## Calculated Young's modulus, Poisson's ratio and lattice thermal conductivity at 300 K of crystals that contain scandium

This table covers 8 crystals that contain scandium. Their Young's modulus, Poisson's ratio and lattice thermal conductivity at 300 K were obtained from calculations with PET-OMAD-S in UPET 0.3.1.

| crystal | structure | Young's modulus (GPa) | Poisson's ratio | lattice thermal conductivity at 300 K (W/(m K)) |
|---|---|---|---|---|
| LaScO3 | P-6m2 | 102 | 0.3636 | 10.7 |
| ScAuSn | half-Heusler | 113 | 0.2997 | 9.3 |
| Sc2GaIn2N5 | R-3m | 233 | 0.2968 | 6.2 |
| YScInN3 | P3m1 | 248 | 0.2658 | 8.4 |
| ScGaN2 | R-3m | 255 | 0.3064 | 11.0 |
| YScAl2N4 | P2/m | 293 | 0.2524 | 8.1 |
| YScAl2N4 | R-3m | 312 | 0.2451 | 9.0 |
| ScAl2GaN4 | P2/m | 372 | 0.2087 | 10.1 |

On the whole, the Young's modulus falls as the Poisson's ratio rises, though the trend admits exceptions. One departure from the trend concerns ScGaN2 and Sc2GaIn2N5. The Poisson's ratio is 0.3064 for ScGaN2 and 0.2968 for Sc2GaIn2N5, while the Young's modulus is 255 GPa and 233 GPa respectively, so the Young's modulus of ScGaN2 is higher. LaScO3 shows the highest Poisson's ratio in the table (0.3636), while ScAl2GaN4 shows the lowest Poisson's ratio (0.2087).

Whether all of these crystals can be prepared is not shown by such calculations, and several exist only in theory.